# Crystals of space group Cmmm: density, volume per atom, formation energy and density of states near the Fermi level

This update covers 11 crystals of space group Cmmm, with the density, volume per atom, formation energy and density of states near the Fermi level of each calculated with r2SCAN in the unnamed code.

```
crystal   density (g/cm³)  volume per atom (Å³)  formation energy (eV/atom)  DOS within 0.2 eV of the Fermi level (states/eV per atom)
Co2WMo              12.94                12.760                      0.1760                                                       0.55
Al7Ag                3.80                16.194                      0.0243                                                       0.31
TiCo2Mo              8.55                12.707                      0.0191                                                       0.99
AlWSe4               6.49                22.466                     -0.3811                                                       0.65
Al3CoRu2             7.46                12.692                     -0.6587                                                       0.66
Ta2S5                5.04                24.573                     -0.7846                                                       0.50
Hf2TaN              14.16                16.181                     -0.8452                                                       0.40
Ti4C3                4.69                11.508                     -0.9641                                                       0.44
Zr3TiN4              6.84                11.464                     -1.8996                                                       0.39
HfTi3N4              7.80                10.069                     -1.9106                                                       0.42
TiIrO4               7.94                10.598                     -2.0680                                                       0.37
```

As a rough rule here, the higher the formation energy, the larger the volume per atom. The trend does not hold for Co2WMo compared with Ta2S5. With 0.1760 eV/atom against -0.7846 eV/atom, Co2WMo has the higher formation energy, but its volume per atom of 12.760 Å³ is smaller than that of Ta2S5, which is 24.573 Å³. Averaged over the 5 crystals that contain titanium, the volume per atom is 11.269 Å³. The other crystals average 17.478 Å³. Of the crystals in the table, Ta2S5 has the largest volume per atom, at 24.573 Å³, and HfTi3N4 the smallest, at 10.069 Å³.